**Calculated Young's modulus and minimum optical phonon frequency of crystals that contain silicon**

Here are the Young's modulus and minimum optical phonon frequency of 9 crystals that contain silicon, as obtained from MACE-MPA-0 calculations with MACE 0.3.16.

| crystal | structure | Young's modulus (GPa) | min. optical phonon at Γ (cm⁻¹) |
|---|---|---|---|
| Si13Ge | R3m | 122 | 54.6 |
| Si5Ge5Sn2 | Pm | 88 | 60.6 |
| Hf4WSi5 | R-3m | 122 | 63.9 |
| Si3Ge6Sn | Cm | 93 | 66.3 |
| Co4PtSi10 | C2/m | 139 | 67.1 |
| Ni3PdSiGe | P2_1/m | 129 | 80.3 |
| TiTaSi | Ima2 | 240 | 87.1 |
| Ta2NiPtSi2 | P2_1/m | 278 | 89.8 |
| NiPdRu6Si4 | Pm | 226 | 99.1 |

There is a tendency for the minimum optical phonon frequency to be higher where the Young's modulus is higher. An exception to this is Si13Ge compared with Si3Ge6Sn. Its Young's modulus is higher (122 GPa against 93 GPa), and still its minimum optical phonon frequency (54.6 cm⁻¹) is lower than that of Si3Ge6Sn (66.3 cm⁻¹).

The mean minimum optical phonon frequency is 89.7 cm⁻¹ among the 3 crystals that contain nickel and 66.6 cm⁻¹ among the others. NiPdRu6Si4 has the highest minimum optical phonon frequency in the table at 99.1 cm⁻¹, and Si13Ge the lowest minimum optical phonon frequency at 54.6 cm⁻¹. Whether every one of these crystals can actually be made is not something these calculations tell you. Some are known only on paper.